### Crystals of space group Fmmm: volume per atom and density

We calculated volume per atom and density for 10 crystals of space group Fmmm. The runs used SevenNet-l3i5 in SevenNet. Results are in the table.

```
crystal      volume per atom (Å³)  density (g/cm³)
Zr2CN                      12.771             6.78
Ca2CdGe                    25.925             4.25
W3Mo2                      16.075            15.36
Sc3InN4                    11.948             5.31
Ca2InGe                    26.176             4.24
In2TeS                     30.657             5.27
TaMo4                      16.299            11.51
ReW2                       15.875            19.31
Cs3Rb3Br2O2                37.949             3.71
TiW2                       16.145            14.25
```

The density of ReW2 is the highest in the set (19.31 g/cm³). The density of Cs3Rb3Br2O2 is the lowest (3.71 g/cm³). The trend is negative. Crystals whose volume per atom is larger usually show a lower density. W3Mo2 and Sc3InN4 do not fit. With 16.075 Å³ against 11.948 Å³, W3Mo2 has the larger volume per atom. Its density, 15.36 g/cm³, is nonetheless higher than that of Sc3InN4, 5.31 g/cm³. W3Mo2 is denser than Sc3InN4 although its atoms take up more room. The reason is atomic mass: 149 u on average for W3Mo2, against 38 u for Sc3InN4. Density is mean atomic mass over volume per atom. Mean density: 16.31 g/cm³ for the 3 crystals that contain tungsten, 5.87 g/cm³ for the rest.